# Computed maximum zone-centre phonon frequency without LO shift and formation energy for crystals of two elements

For 14 crystals of two elements, we calculated the maximum zone-centre phonon frequency without LO shift and formation energy with SevenNet-0 in SevenNet, and the results are collected in the table below.

| crystal | structure | max. phonon at Γ, no LO shift (cm⁻¹) | formation energy (eV/atom) |
|---|---|---|---|
| FeNi | CsCl type | 275.4 | 0.030 |
| WS3 | ReO3 type | 288.0 | 0.083 |
| Si2Sn3 | Cm | 419.3 | 0.141 |
| SiGe3 | R3m | 317.4 | −0.012 |
| FeRu | CsCl type | 165.0 | 0.049 |
| CoNi | P4/mmm | 265.1 | 0.040 |
| Ta2S5 | Cmmm | 414.4 | −0.721 |
| CaTe3 | P4/mmm | 149.8 | −0.807 |
| Pt3B | Pnma | 504.8 | −0.150 |
| LiMg | CsCl type | 283.7 | −0.053 |
| NbAl3 | I4/mmm | 311.9 | −0.418 |
| MgZn2 | cubic Laves | 257.9 | −0.124 |
| VN | rock salt | 271.6 | −1.005 |
| GaFe3 | Fm-3m | 227.0 | −0.152 |

No clear relation between maximum zone-centre phonon frequency without LO shift and formation energy is apparent in this table.